Computed band gap and effective electron mass for crystals of three elements

The band gap and effective electron mass reported here for 10 crystals of three elements are calculated values. They were obtained with SIESTA, using PBEsol. The structures used here were obtained from a previous relaxation with PBE. Mean atomic masses were obtained from the chemical formulas rather than from the calculations.

\begin{tabular}{lrrr}
\hline
crystal & mean atomic mass (u) & band gap (eV) & electron mass (mₑ) \\
\hline
La5YO9 (R3) & 62 & 3.86 & 1.25 \\
TlReS4 (I4\_1/amd) & 86 & 0.74 & 0.71 \\
CaSc2S4 (spinel) & 37 & 1.87 & 0.61 \\
SiGeO4 (C222\_1) & 27 & 4.12 & 0.60 \\
Sc3InO6 (Cm) & 35 & 3.25 & 0.56 \\
B3P2N (P3m1) & 18 & 0.44 & 0.41 \\
HfZnO3 (R3c) & 58 & 3.45 & 0.37 \\
Si3Ge3N8 (P-6) & 30 & 2.82 & 0.37 \\
Si3Ge3N8 (C2) & 30 & 2.69 & 0.37 \\
ScGa5N6 (P3m1) & 40 & 1.88 & 0.19 \\
\hline
\end{tabular}

The effective electron mass does not follow the band gap in any clear way for these crystals. The largest band gap in the table is found for SiGeO4, at 4.12 eV, and the smallest for B3P2N, at 0.44 eV. Averaged over the 4 crystals that contain oxygen, the band gap is 3.67 eV. For the other crystals, the average is 1.74 eV.